### Films that contain aluminium and their calculated mean nearest-neighbour distance and surface energy

The table lists the mean nearest-neighbour distance and surface energy of 6 films that contain aluminium, calculated with CHGNet 0.3.0 in the chgnet package.

```
crystal          crystal structure    film  mean nearest-neighbour distance (Å)  surface energy (J/m²)
Al3Cu2(11-20)                P-3m1   6.1 Å                                2.506                    0.7
AlB2N3(010)                     Cc  12.1 Å                                1.503                    1.2
MnAlNi2(110)               Heusler   6.1 Å                                2.445                    1.2
Al6Sb3As2P(010)                 Cm  18.7 Å                                2.467                    0.3
AlCo(11-20)                WC type   6.8 Å                                2.378                    1.7
K2NaAlAs2(010)                Ibam   7.6 Å                                2.891                    0.0
```

The surface energy ranges from 0.0 J/m² for K2NaAlAs2(010) to 1.7 J/m² for AlCo(11-20). Surface energy and mean nearest-neighbour distance broadly run against each other in this set, with a higher surface energy usually matched by a smaller mean nearest-neighbour distance. The tendency does not hold for Al3Cu2(11-20) compared with Al6Sb3As2P(010). Although the surface energy of Al3Cu2(11-20) is higher, 0.7 J/m² as opposed to 0.3 J/m², its mean nearest-neighbour distance of 2.506 Å is larger than the 2.467 Å of Al6Sb3As2P(010).